### Ionisation energy and minimum direct gap of films with (11-20) faces

This table summarizes calculated values of ionisation energy and minimum direct gap for 19 films with (11-20) faces. Each value comes from r2SCAN, as implemented in VASP.

```
crystal           crystal structure             film  ionisation energy (eV)  minimum direct gap (eV)
In5Sb2P3(11-20)                 R3m            8.7 Å                    5.12                     1.29
GaBN2(11-20)                   P3m1            7.2 Å                    5.40                     2.41
Rb2PdC2(11-20)                P-3m1            8.0 Å                    2.63                     1.14
MgZnO2(11-20)                 P-6m2            7.0 Å                    4.93                     2.84
CdSnPbTe3(11-20)               P3m1            4.4 Å                    5.14                     1.41
ScInN2(11-20)                  R-3m           14.8 Å                    4.31                     0.81
K4HgP2(11-20)                  R-3m            5.6 Å                    2.08                     0.81
HfSiC2(11-20)                   R3m            8.3 Å                    3.84                     1.09
InSb(11-20)                wurtzite            6.9 Å                    5.13                     1.33
InGaZnO4(11-20)                 R3m            6.6 Å                    6.51                     2.21
Si3GeSn2(11-20)                P3m1  4.1 Å, H-capped                    5.18                     2.18
AlP(11-20)                 wurtzite            9.7 Å                    6.04                     2.34
GaInF6(11-20)                   R-3           12.9 Å                   10.12                     4.04
ScCuTe2(11-20)                 P3m1            6.4 Å                    5.03                     0.85
Ge5C(11-20)                    P3m1            7.5 Å                    4.70                     0.18
Ge2TeSe(11-20)                  R3m            8.2 Å                    5.10                     1.18
MgHgTe2(11-20)                  R3m            6.9 Å                    5.47                     1.60
SiGe2C(11-20)                  P3m1            7.1 Å                    4.82                     0.69
ZnSe(11-20)                wurtzite            6.1 Å                    6.18                     2.81
```

At one end of the range stands GaInF6(11-20), with an ionisation energy of 10.12 eV, and at the other K4HgP2(11-20), with 2.08 eV. A larger minimum direct gap generally goes along with a higher ionisation energy in this set. Among the departures from this tendency is MgZnO2(11-20). Its minimum direct gap of 2.84 eV exceeds the 1.60 eV of MgHgTe2(11-20), whereas its ionisation energy (4.93 eV) is lower than the 5.47 eV found for MgHgTe2(11-20). The mean ionisation energy is 7.34 eV among the 3 crystals that contain gallium and 4.73 eV among the remaining ones.